What follows is a table of band gap and mean nearest-neighbour distance for 15 crystals of three elements, computed with LDA in CP2K. Mean atomic mass in the table comes from the formula, not from the calculations.

```
crystal   structure  mean atomic mass (u)  band gap (eV)  mean nearest-neighbour distance (Å)
Si3GeO8        Pmmm                    24           4.27                                1.771
Ti2N2O       I4/mmm                    28           0.51                                1.865
CdAs2O6       P-31m                    40           2.12                                1.889
Ge2SnC3        P3m1                    50           1.34                                1.971
Cd2Sn3O8       C2/m                    55           1.19                                2.065
Ge12SnC3         Pm                    64           0.00                                2.136
FePbO2       P4/mmm                    74           0.00                                2.347
Co2BiP        P-6m2                    89           0.00                                2.354
Al4As3P        P3m1                    45           1.62                                2.403
Cd5HgS6        P3m1                    80           0.48                                2.513
GaIn4As5       Imm2                    90           0.00                                2.546
Ti2CuAg        P4mm                    67           0.00                                2.636
ZrSnSe4        P3m1                    88           0.23                                2.674
VBiTe4        P-6m2                   128           0.00                                2.913
NaHgSb     P6_3/mmc                   115           0.00                                2.967
```

Crystals with a larger mean nearest-neighbour distance mostly have a higher mean atomic mass as well, though not in every case. Ti2CuAg goes against this: its mean nearest-neighbour distance is larger than that of Co2BiP (2.636 Å against 2.354 Å), yet its mean atomic mass is lower, 67 u against 89 u. For Si3GeO8 the mean nearest-neighbour distance is 1.771 Å, the smallest in the set, whereas NaHgSb reaches 2.967 Å, the largest.